Below are 17 crystals of space group P4/mmm, each with its maximum zone-centre phonon frequency without LO shift and density as calculated with PBE in CP2K 2026.2.

| crystal | max. phonon at Γ, no LO shift (cm⁻¹) | density (g/cm³) |
|---|---|---|
| W3MoSe12 | 274.54 | 5.47 |
| AgRu3 | 198.15 | 11.49 |
| TaGa | 226.04 | 12.50 |
| ScNbC2 | 604.14 | 5.78 |
| AgMo3 | 249.87 | 10.08 |
| ZrRuSi2 | 362.35 | 6.74 |
| Al2NiRh | 384.65 | 6.94 |
| AlCu3 | 271.37 | 7.18 |
| Li2AlPb | 339.89 | 5.23 |
| BaCaHf2O6 | 782.02 | 7.37 |
| LiBi | 259.73 | 7.39 |
| Ga2Ag | 209.05 | 7.21 |
| Ga2Co | 243.36 | 7.49 |
| LiInSe | 268.63 | 4.28 |
| NbGaCo2 | 248.48 | 8.86 |
| HfRuSe4 | 209.08 | 7.80 |
| ZrPdSi2 | 320.56 | 6.61 |

The density ranges from 4.28 g/cm³ for LiInSe up to 12.50 g/cm³ for TaGa. Crystals with a higher density mostly have a lower maximum zone-centre phonon frequency without LO shift.

Compare BaCaHf2O6 and LiInSe. The density of BaCaHf2O6 is higher, 7.37 g/cm³ against 4.28 g/cm³, but its maximum zone-centre phonon frequency without LO shift is higher: 782.02 cm⁻¹ against 268.63 cm⁻¹. The density of BaCaHf2O6 is 7.37 g/cm³, that of Ga2Co 7.49 g/cm³, close to each other. Yet the maximum zone-centre phonon frequency without LO shift is 782.02 cm⁻¹ for BaCaHf2O6 and 243.36 cm⁻¹ for Ga2Co.